Below are the minimum direct gap, volume per atom and formation energy of 6 crystals of space group I4/mmm. All values come from PBEsol calculations run in the unnamed code.

| crystal | minimum direct gap (eV) | volume per atom (Å³) | formation energy (eV/atom) |
|---|---|---|---|
| Mg3Zn2S5 | 1.3 | 16.763 | -1.111 |
| K2Na2I2O | 1.4 | 30.244 | -1.341 |
| Sr2ZnCu2S2O2 | 1.1 | 15.267 | -1.521 |
| MgZn4O5 | 2.5 | 9.637 | -1.641 |
| HgPb2F6 | 2.7 | 16.003 | -1.925 |
| Sr3Zr2O7 | 3.3 | 14.733 | -3.244 |

- Broadly speaking, the crystals whose volume per atom is larger are also the ones whose formation energy is higher.
- For K2Na2I2O against Mg3Zn2S5 it works the other way: the larger volume per atom belongs to K2Na2I2O (30.244 Å³ against 16.763 Å³), but the formation energy of K2Na2I2O is lower (-1.341 eV/atom against -1.111 eV/atom).
- If we take only the 3 crystals that contain zinc, the mean volume per atom is 13.889 Å³. For the rest it is 20.327 Å³.
- The volume per atom is largest for K2Na2I2O (30.244 Å³) and smallest for MgZn4O5 (9.637 Å³).